# The gap between filled and empty levels and maximum shift of a host atom of sulfur interstitials in crystals that contain sulfur

Calculations with PBEsol in the unnamed plane-wave code supplied the gap between filled and empty levels and maximum shift of a host atom for the 9 sulfur interstitials in crystals that contain sulfur listed here.

```
crystal      crystal structure                                                                      defect  gap between filled and empty levels (eV)  max. shift of a host atom (Å)
Na2H6SeSO10                 P1                                            S interstitial, cell of 41 atoms                                      2.82                           1.14
Mg2SeS                   P-4m2                                            S interstitial, cell of 33 atoms                                      2.37                           1.08
ZnGa2S4                    I-4                                            S interstitial, cell of 36 atoms                                      1.81                           1.21
MgZn2CdS4                 P3m1  S interstitial, +1.5% biaxial strain in the (0001) plane, cell of 33 atoms                                      1.13                           1.17
MgZnCd2TeS3                 Pm                                            S interstitial, cell of 33 atoms                                      0.88                           1.00
Zn6TeSeS4                 P3m1                                            S interstitial, cell of 37 atoms                                      0.74                           0.92
Ge3Sn3Te5S                  P1                                            S interstitial, cell of 25 atoms                                      0.07                           1.08
Sn3Pb3Se5S                P3m1                                            S interstitial, cell of 37 atoms                                      0.00                           0.99
Sb4Te3S3                   P-1                                            S interstitial, cell of 31 atoms                                      0.00                           0.28
```

The 4 crystals that contain tellurium have a mean gap between filled and empty levels of 0.42 eV, the others one of 1.63 eV. A larger maximum shift of a host atom usually goes along with a larger gap between filled and empty levels, although the pattern is not strict. One departure from the rule concerns the S interstitial in ZnGa2S4 and the S interstitial in Na2H6SeSO10. Although the S interstitial in ZnGa2S4 has the larger maximum shift of a host atom (1.21 Å, compared with 1.14 Å), its gap between filled and empty levels of 1.81 eV is smaller than the 2.82 eV of the S interstitial in Na2H6SeSO10.